# Calculated values of distance to the site's neighbours and change in volume per atom for point defects in crystals that contain zinc

Calculations with PBEsol in the unnamed plane-wave code supply the distance to the site's neighbours and change in volume per atom of 14 point defects in crystals that contain zinc, and the table collects the results.

| crystal | crystal structure | defect | mean distance to neighbours (Å) | change in volume (%) |
|---|---|---|---|---|
| ZnAg2SnS4 | I-42m | Br-doped, cell of 32 atoms | 2.782 | 2.0 |
| MnZnNi6 | P4/mmm | Al-doped, cell of 32 atoms | 2.484 | 0.0 |
| ZnSe | wurtzite | Pd-doped, cell of 36 atoms | 2.475 | 0.2 |
| ZnCu2SiSe4 | I-4 | In-doped, cell of 32 atoms | 2.637 | 2.7 |
| CaZn5Cd2O8 | P3m1 | 25% In | 2.151 | 0.4 |
| MgZnO2 | P3m1 | In-doped, cell of 36 atoms | 2.092 | 2.4 |
| ZnAg2SiS4 | Pc | Cd-doped, cell of 32 atoms | 2.498 | 1.6 |
| Zn5CdO6 | P3m1 | Al-doped, cell of 48 atoms | 1.811 | -0.2 |
| Ti2ZnPd | P4/mmm | Cd-doped, −1% biaxial strain in the (001) plane, cell of 32 atoms | 2.890 | 1.0 |
| MgZn2CdS4 | P3m1 | Ga-doped, cell of 32 atoms | 2.400 | -0.3 |
| Mg2Zn5O7 | R3m | La-doped, cell of 42 atoms | 2.254 | 3.6 |
| ZnGa2S4 | P-42m | Au-doped, cell of 28 atoms | 2.426 | 1.3 |
| Mg3Zn2O5 | I4/mmm | 10% In | 2.186 | 2.5 |
| ZnAl2O4 | spinel | S-doped, cell of 28 atoms | 2.223 | 4.5 |

Cd-doped Ti2ZnPd stands out with a distance to the site's neighbours of 2.890 Å, the largest in the table, while the distance to the site's neighbours of Al-doped Zn5CdO6, at 1.811 Å, is the smallest. Comparing the distance to the site's neighbours with the change in volume per atom across the table, we find no consistent pattern connecting them. CaZn5Cd2O8 with 25% In and Mg3Zn2O5 with 10% In have nearly the same distance to the site's neighbours, 2.151 Å and 2.186 Å, yet their change in volume per atom differs clearly, at 0.4 % and 2.5 % respectively. The 6 crystals that contain oxygen have a mean distance to the site's neighbours of 2.119 Å, compared with 2.574 Å for the remaining ones.